## Computed mean nearest-neighbour distance, longitudinal speed of sound, Young's modulus and transverse speed of sound in crystals that contain cobalt

Shown below are 14 crystals that contain cobalt with their mean nearest-neighbour distance, longitudinal speed of sound, Young's modulus and transverse speed of sound. All values were calculated with SevenNet-0 using SevenNet 0.13.0.

```
crystal              mean nearest-neighbour distance (Å)  longitudinal speed of sound (km/s)  Young's modulus (GPa)  transverse speed of sound (km/s)
ZnCo2Si (P4/mmm)                                  2.4094                                 6.4                 179.23                             2.911
Co2P (antifluorite)                               2.2395                                 6.2                 153.44                             2.796
Zr3Co3SiGe2 (P-6)                                 2.5406                                 5.4                 135.00                             2.585
MnCo3 (Cu3Au type)                                2.4592                                 4.6                 153.74                             2.570
Ti2GaFeCo2 (Cmcm)                                 2.4672                                 5.5                 121.56                             2.476
Al4Co (R-3m)                                      2.6116                                 5.9                  61.87                             2.446
Al5CoCu3 (P2/m)                                   2.4055                                 5.2                  73.58                             2.431
AlCo2Ag (P-6m2)                                   2.5656                                 4.7                 118.94                             2.385
NbCo6Mo (P-6m2)                                   2.4883                                 5.7                 145.78                             2.344
AlCoRh (Pmmm)                                     2.5048                                 5.3                  95.36                             2.307
CoNiRu2 (P-6m2)                                   2.5309                                 5.4                 153.05                             2.275
ZrMnAlCo (F-43m)                                  2.6505                                 5.1                  82.18                             2.091
FeCo2Pb (Heusler)                                 2.6316                                 4.1                  65.79                             1.427
TiCo2Sn (Heusler)                                 2.6370                                 4.7                  43.67                             1.339
```

The mean nearest-neighbour distance ranges from 2.2395 Å for Co2P to 2.6505 Å for ZrMnAlCo. The transverse speed of sound and the mean nearest-neighbour distance broadly move in opposite directions: where the transverse speed of sound is higher, the mean nearest-neighbour distance is mostly smaller. One counterexample is Zr3Co3SiGe2, whose transverse speed of sound of 2.585 km/s is higher than that of Al5CoCu3 (2.431 km/s), although its mean nearest-neighbour distance, 2.5406 Å, is larger than the 2.4055 Å of Al5CoCu3.

Not all of these crystals have necessarily been made. Such calculations cannot tell which can be, and some exist only on paper.